Crystals of space group Cmmm that contain platinum and their density and density of states near the Fermi level

The table lists the density and density of states near the Fermi level of 10 crystals of space group Cmmm that contain platinum. All values were calculated with r2SCAN in VASP.

```
crystal,density (g/cm³),DOS within 0.2 eV of the Fermi level (states/eV per atom)
PtIr,21.267,1.13
AuPt3,20.524,1.12
PtIr7,22.185,0.97
Al4CoCuPt2,9.690,0.39
Al4NiPt2Rh,10.187,0.37
Al4CoPtRu2,8.948,0.35
LaYPt4Si4,10.231,0.34
Al4NiPt2Ir,11.517,0.33
Al4CoPtRh2,8.978,0.27
Al4CuAgPt2,9.615,0.24
```

The density of states near the Fermi level ranges from 0.24 states/eV per atom for Al4CuAgPt2 to 1.13 states/eV per atom for PtIr. Crystals with a higher density mostly have a higher density of states near the Fermi level. One exception is Al4NiPt2Ir. It has a higher density than Al4CoCuPt2 (11.517 g/cm³ against 9.690 g/cm³), but a lower density of states near the Fermi level (0.33 states/eV per atom against 0.39 states/eV per atom). Mean density of states near the Fermi level of the 6 crystals that contain aluminium: 0.33 states/eV per atom. Mean density of states near the Fermi level of the others: 0.89 states/eV per atom.